Below are maximum shift of a host atom, defect formation energy and density of states near the Fermi level of 7 point defects in crystals that contain lithium. All values come from PBE calculations run in SIESTA.

```
crystal     crystal structure                                                defect  max. shift of a host atom (Å)  defect formation energy (eV)  DOS within 0.4 eV of the Fermi level (states/eV per atom)
Li                        bcc                     Li interstitial, cell of 33 atoms                            1.2                         0.668                                                      0.462
Li7Sn2                   Cmmm            Li vacancy (site 1 of 6), cell of 35 atoms                            0.3                         0.302                                                      0.191
NaLiSc2Te4             P4/mmm  Te vacancy (next to 2 Li and 4 Sc), cell of 31 atoms                            0.3                         2.769                                                      0.214
Li15Si4                 I-43d                          Si vacancy, cell of 37 atoms                            0.2                         0.003                                                      0.194
Li2Si                    R-3m                     Li interstitial, cell of 25 atoms                            0.1                        -0.377                                                      0.204
LiHg                CsCl type                          Hg vacancy, cell of 31 atoms                            0.1                         0.426                                                      0.300
LiAl2Ir               Heusler                          Ir vacancy, cell of 31 atoms                            0.1                         3.327                                                      0.355
```

Of all entries, the Li interstitial in Li has the highest density of states near the Fermi level at 0.462 states/eV per atom, while the Li vacancy in Li7Sn2 has the lowest at 0.191 states/eV per atom. Crystals with a higher defect formation energy mostly have a higher density of states near the Fermi level. The Li vacancy in Li7Sn2 and the Li interstitial in Li2Si run against this: the Li vacancy in Li7Sn2 has the higher defect formation energy (0.302 eV against -0.377 eV), yet its density of states near the Fermi level is lower, 0.191 states/eV per atom against 0.204 states/eV per atom.

Defects are neutral, and their energies are for atoms exchanged with the pure elements.